**Crystals of space group Pmm2 that contain sulfur: maximum zone-centre phonon frequency without LO shift and lattice parameter a**

Listed below are maximum zone-centre phonon frequency without LO shift and lattice parameter a of 11 crystals of space group Pmm2 that contain sulfur. Every value was calculated with PBEsol using Quantum ESPRESSO 7.5.

```
crystal    max. phonon at Γ, no LO shift (cm⁻¹)   a (Å)
CdHgSeS                                   251.6  4.2335
Pb2SeS                                     95.1  4.2451
YCuSO                                     480.6  3.8183
BaTiSO2                                   759.6  3.7079
Zn4TeSeS2                                 302.5  3.9769
ZnCdSeS                                   269.8  3.9983
HgPbSeS                                   212.4  4.3597
BeCdSeS                                   512.5  3.7479
Zn4TeSe2S                                 302.9  4.0136
ZnHgSeS                                   270.3  4.0105
Mg3ZnSeS3                                 353.2  3.9803
```

HgPbSeS shows the largest lattice parameter a here (4.3597 Å), BaTiSO2 the smallest (3.7079 Å). In most cases, the lattice parameter a is smaller where the maximum zone-centre phonon frequency without LO shift is higher. Against the trend, the lattice parameter a of Zn4TeSe2S (4.0136 Å) is larger than that of ZnCdSeS (3.9983 Å), even though the maximum zone-centre phonon frequency without LO shift of Zn4TeSe2S is higher, 302.9 cm⁻¹ against 269.8 cm⁻¹. On average, the lattice parameter a is 4.2012 Å for the 3 crystals that contain mercury and 3.9360 Å for the others.